# Work function and mean nearest-neighbour distance of films with (100) faces

This table covers 11 films with (100) faces. It shows work function and mean nearest-neighbour distance. Each value is a PBEsol result from VASP 6.6.1.

| crystal | crystal structure | film | work function (eV) | mean nearest-neighbour distance (Å) |
|---|---|---|---|---|
| Sc2AlIn2N5(100) | C2/m | 9.1 Å | 5.058 | 2.1116 |
| Al3Ni2Ru(100) | Cmmm | 6.1 Å | 4.870 | 2.4708 |
| Ni5Pd2(100) | C2/m | 8.0 Å | 4.752 | 2.4476 |
| NiIrGe2(100) | Pmn2_1 | 3.6 Å | 4.688 | 2.3867 |
| WMoSi4(100) | C2/m | 8.1 Å | 4.612 | 2.5469 |
| Ni7RuSi4(100) | C2/m | 10.1 Å | 4.452 | 2.2893 |
| TiAsTe(100) | Immm | 5.3 Å | 4.260 | 2.6130 |
| CeAuSb2(100) | P4/nmm | 8.8 Å | 3.974 | 2.9099 |
| SrNi2Ge2(100) | I4/mmm | 8.3 Å | 3.954 | 2.4554 |
| CeCuSb2(100) | P4/nmm | 4.3 Å | 3.879 | 2.7588 |
| Zr5HfAgAu2(100) | Fmm2 | 9.2 Å | 3.846 | 2.8725 |

Of all the crystals here, Sc2AlIn2N5(100) has the largest work function. Its value is 5.058 eV. The smallest work function is that of Zr5HfAgAu2(100), 3.846 eV. As a rule, a larger work function goes with a smaller mean nearest-neighbour distance. Some crystals may not follow it. One exception is Al3Ni2Ru(100) compared with Ni7RuSi4(100). The work function of Al3Ni2Ru(100) is larger (4.870 eV against 4.452 eV). Its mean nearest-neighbour distance, 2.4708 Å, is still larger than the 2.2893 Å of Ni7RuSi4(100).